In the table, 8 crystals that contain oxygen are given with their mean nearest-neighbour distance, density and shear modulus, which were obtained from rSCAN calculations in VASP. No calculation is needed for the mean atomic mass, which is given by the formula.

| crystal | structure | mean atomic mass (u) | mean nearest-neighbour distance (Å) | density (g/cm³) | shear modulus (GPa) |
|---|---|---|---|---|---|
| MgO | rock salt | 20 | 2.093 | 3.65 | 140 |
| MgCdO2 | P4/mmm | 42 | 2.262 | 6.05 | 76 |
| CdO | rock salt | 64 | 2.359 | 8.12 | 54 |
| CaO | rock salt | 28 | 2.398 | 3.38 | 82 |
| GeO2 | rutile | 35 | 1.886 | 6.17 | 149 |
| BaO | rock salt | 77 | 2.768 | 6.01 | 38 |
| SnO2 | rutile | 50 | 2.056 | 6.93 | 100 |
| HfPbO3 | cubic perovskite | 87 | 2.228 | 10.34 | 97 |

For GeO2, a shear modulus of 149 GPa is calculated, which is the highest in the table. The lowest shear modulus is that of BaO, 38 GPa. A tendency can be seen for the shear modulus to be lower in crystals whose mean nearest-neighbour distance is larger. This does not hold for every pair. MgO has a larger mean nearest-neighbour distance than SnO2 (2.093 Å against 2.056 Å), but a higher shear modulus (140 GPa against 100 GPa).